The table lists 17 point defects in crystals that contain silicon. For each, it gives the maximum shift of a host atom, outward shift of the neighbours and defect formation energy. The values were calculated with SevenNet-l3i5 in SevenNet 0.13.0.

```
crystal    crystal structure                                                       defect  max. shift of a host atom (Å)  mean outward shift of neighbours (Å)  defect formation energy (eV)
NbSiP                 P4/nmm                                  P vacancy, cell of 23 atoms                           0.04                                −0.008                           2.6
SiC                   P6_3mc                    C vacancy (site 1 of 2), cell of 71 atoms                           0.07                                −0.068                           2.2
Ge2SiN4                   Cc                   Ge vacancy (site 1 of 2), cell of 27 atoms                           0.08                                 0.013                           8.1
NdRh2Si2              I4/mmm                                 Rh vacancy, cell of 24 atoms                           0.09                                −0.080                           2.4
ZrTiSi4                 P2/c                          Zr-on-Ti antisite, cell of 36 atoms                           0.10                                 0.055                           0.2
Si2C3                    R3m                    C vacancy (site 1 of 6), cell of 39 atoms                           0.10                                −0.102                           2.7
CoNi4Si10               Immm         Si vacancy (next to 1 Co and 3 Ni), cell of 29 atoms                           0.11                                 0.038                           0.7
W2Si3Ge                   Pm   Si-on-W antisite (next to 2 Ge and 8 Si), cell of 24 atoms                           0.11                                 0.070                           3.5
HfCoNiSi2              I-4m2                          Si-on-Co antisite, cell of 25 atoms                           0.15                                 0.145                           1.6
Co2NiSi6               P-3m1  Ni-on-Si antisite (next to 1 Co and 3 Ni), cell of 36 atoms                           0.16                                 0.127                           0.3
Zr2SiGeO8                I-4                   O vacancy (next to 1 Si), cell of 23 atoms                           0.21                                −0.211                           5.7
Co3NiSi8                R-3m            Co-on-Si antisite (site 4 of 4), cell of 36 atoms                           0.25                                −0.045                           0.6
Si5Ge3                    Cm                   Si vacancy (site 4 of 5), cell of 31 atoms                           0.31                                −0.277                           1.7
Si7Ge2Sn                 R3m                  Ge vacancy (next to 4 Si), cell of 29 atoms                           0.32                                −0.291                           2.8
SiSn3C4                P-43m                                  C vacancy, cell of 31 atoms                           0.40                                 0.048                           0.0
SiGe7                   Cmm2                   Ge vacancy (site 4 of 5), cell of 31 atoms                           0.42                                −0.363                           1.6
SiGeSn2O8               Cmm2                    O vacancy (site 2 of 4), cell of 23 atoms                           0.71                                 0.207                           3.8
```

Of all the crystals, the O vacancy in SiGeSn2O8 reached the largest maximum shift of a host atom: 0.71 Å. The P vacancy in NbSiP had the smallest maximum shift of a host atom: 0.04 Å. No clear pattern connected defect formation energy with maximum shift of a host atom among these crystals. Neutral defects were used. Each energy counted atoms as exchanged with the pure elements.